The table gives calculated values of the density of states near the Fermi level, band gap and mean nearest-neighbour distance for 10 films with (100) faces that contain arsenic. The calculations were done in VASP 6.6.1 with PBE.

| crystal | crystal structure | film | DOS within 0.2 eV of the Fermi level (states/eV per atom) | band gap (eV) | mean nearest-neighbour distance (Å) |
|---|---|---|---|---|---|
| Cs2ZrAsP(100) | Immm | 7.8 Å | 1.035 | 0.000 | 2.944 |
| GaNi2As(100) | Pmn2_1 | 3.5 Å | 0.868 | 0.000 | 2.354 |
| MoAs(100) | Pnma | 9.1 Å | 0.806 | 0.000 | 2.550 |
| Na2GaFe2As(100) | – | 8 Å, Ga at the surface | 0.763 | 0.000 | 2.538 |
| SrNi2As2(100) | I4/mmm | 4.2 Å | 0.751 | 0.000 | 2.433 |
| TiAlPdAs(100) | Pmn2_1 | 3.6 Å | 0.739 | 0.000 | 2.436 |
| CoAuAs2S2(100) | P2_1 | 5.9 Å | 0.625 | 0.000 | 2.311 |
| AlNi2As(100) | Pmn2_1 | 3.5 Å | 0.588 | 0.000 | 2.296 |
| CaNi2As2(100) | I4/mmm | 6.2 Å | 0.572 | 0.000 | 2.451 |
| Ga3AsN2(100) | I-4m2 | 3.5 Å | 0.111 | 0.000 | 1.962 |

On the whole, the mean nearest-neighbour distance tends to be larger where the density of states near the Fermi level is higher. An exception is GaNi2As(100): its density of states near the Fermi level is higher than that of CaNi2As2(100) (0.868 states/eV per atom against 0.572 states/eV per atom), yet its mean nearest-neighbour distance is smaller (2.354 Å against 2.451 Å). Cs2ZrAsP(100) has the largest mean nearest-neighbour distance in the table (2.944 Å), while the smallest mean nearest-neighbour distance belongs to Ga3AsN2(100) (1.962 Å).